### Data set of net spin moments per atom for crystals that contain iron

For 12 crystals that contain iron, the table reports the net spin moments per atom. These are calculated values: the unnamed code was used with PBEsol throughout. The mean atomic mass in the table is not a result of the calculations. It follows directly from the chemical formula.

| crystal | structure | net moment per atom (μB) | mean atomic mass (u) |
|---|---|---|---|
| MnFe3 | Fm-3m | 1.78 | 55.6 |
| MnFePt2 | P4/mmm | 1.65 | 125.2 |
| MnFeCoNi5 | P4/mmm | 1.25 | 57.9 |
| YFe3 | R-3m | 1.20 | 64.1 |
| FeNi6Pt | Cmcm | 0.86 | 75.4 |
| BiFeO3 | C2/m | 0.65 | 62.6 |
| Ba2FeBiO6 | Fm-3m | 0.30 | 63.5 |
| MgHfFe2Re2 | Pm | 0.29 | 114.5 |
| FeHg13 | C2/m | 0.18 | 190.3 |
| AlFe2Sn | P-3m1 | 0.12 | 64.3 |
| FePt | R-3m | 0.00 | 125.5 |
| TiVFeO5 | Amm2 | 0.00 | 29.3 |

Comparing the net spin moment per atom with the mean atomic mass across the table, no clear pattern appears. Averaged over the 3 crystals that contain manganese, the net spin moment per atom is 1.56 μB. For the remaining crystals the mean is 0.40 μB.